**Table of lattice parameter a and density for crystals with the cubic perovskite structure**

Here we collect 11 crystals with the cubic perovskite structure and list their lattice parameter a and density. All values were calculated with r2SCAN, using GPAW 26.7.0.

```
crystal  a (Å)  density (g/cm³)
BaPbO3    4.29              8.2
LaLuO3    4.22              8.0
NaSbO3    3.89              5.5
KNbSe3    5.10              4.6
SrGeO3    3.81              6.3
SrHfO3    4.12              7.4
TiBiO3    3.94              8.2
BaWO3     4.05              9.2
SrZrO3    4.14              5.3
BaTaO3    4.10              8.8
SrTiO3    3.91              5.1
```

The lattice parameter a runs from 3.81 Å for SrGeO3 up to 5.10 Å for KNbSe3. If you look for a link between density and lattice parameter a in these data, you will not find a clear one. The series SrTiO3 3.91 Å, SrZrO3 4.14 Å, SrHfO3 4.12 Å changes one element within its group, and the lattice parameter a goes up at some steps and down at others.